Sheets that contain germanium: computed mean nearest-neighbour distance and in-plane Young's modulus

The mean nearest-neighbour distance and in-plane Young's modulus given below were computed for 12 sheets that contain germanium at the PET-MAD-S 1.6 level, with UPET used for all runs.

```
crystal   mean nearest-neighbour distance (Å)  in-plane Young's modulus (N/m)
GeBi2Te4                                 3.02                            68.8
GeSb2Te4                                 2.99                            68.4
GeSnTe4                                  2.87                            23.6
Sc2GeTe4                                 2.85                            90.7
GeSnI2F2                                 2.69                            53.3
GeSnSe4                                  2.61                            51.7
GeSnS4                                   2.46                            71.1
GeSnO4                                   1.95                           144.1
GeC                                      1.86                           144.0
SiGe3C4                                  1.82                           149.5
GeSiC2                                   1.80                           154.5
Si3GeC4                                  1.79                           156.7
```

In terms of in-plane Young's modulus, Si3GeC4 comes out on top with 156.7 N/m, and GeSnTe4 at the bottom with 23.6 N/m. A higher in-plane Young's modulus mostly goes together with a smaller mean nearest-neighbour distance in this table. A counterexample is given by GeBi2Te4 and GeSnSe4. Although GeBi2Te4 has the higher in-plane Young's modulus (68.8 N/m against 51.7 N/m), a larger mean nearest-neighbour distance is obtained for it (3.02 Å against 2.61 Å). Averaged over the 4 crystals that contain carbon, the in-plane Young's modulus comes to 151.2 N/m, while the other crystals give a mean of 71.5 N/m.